### Maximum atomic spin moment and formation energy of crystals that contain niobium

Calculations with rev-vdW-DF2 in VASP 6.6.1 give the maximum atomic spin moment and formation energy of the 7 crystals that contain niobium shown in the table. The mean atomic mass follows directly from the composition and is not a result of the calculations.

```
crystal    structure  max. spin moment of an atom (μB)  formation energy (eV/atom)  mean atomic mass (u)
NbMnBr6        P-31m                             4.108                       -1.07                  78.4
NbCrSe4         P2/m                             2.447                       -0.64                  76.8
NbCrSe2S2       P2/m                             2.397                       -0.80                  61.2
NbVTe2Se2      P-6m2                             0.849                       -0.58                  92.8
NbFeTe4         P2/m                             0.806                       -0.19                 109.9
NbReTe4         P3m1                             0.797                       -0.05                 131.6
NbFeSe2S2       P2/m                             0.771                       -0.68                  61.8
```

A higher formation energy tends to go with a higher mean atomic mass. Although the formation energy of NbFeSe2S2 is higher than that of NbMnBr6 (-0.68 eV/atom against -1.07 eV/atom), its mean atomic mass is lower (61.8 u against 78.4 u). The formation energy ranges from -1.07 eV/atom for NbMnBr6 to -0.05 eV/atom for NbReTe4.